This section treats 8 elemental crystals. The table gives their volume per atom and density, each computed with PBEsol+D3(BJ) in VASP.

```
crystal  structure  volume per atom (Å³)  density (g/cm³)
C             Cmme                  8.61             2.32
Fe             bcc                 10.54             8.80
Ru             hcp                 13.04            12.87
Mo             bcc                 14.94            10.66
Hf             bcc                 20.46            14.49
Hf             hcp                 20.76            14.28
In             hcp                 24.30             7.85
Te            R-3m                 29.65             7.15
```

Across the table, the density and the volume per atom vary without a recognizable pattern. A simple relation connects density with composition and structure. The mean atomic mass in u, divided by the volume per atom in Å³, gives the density once the result is multiplied by 1.6605 to convert it to g/cm³. The density spans a range from 2.32 g/cm³ for C to 14.49 g/cm³ for Hf (bcc).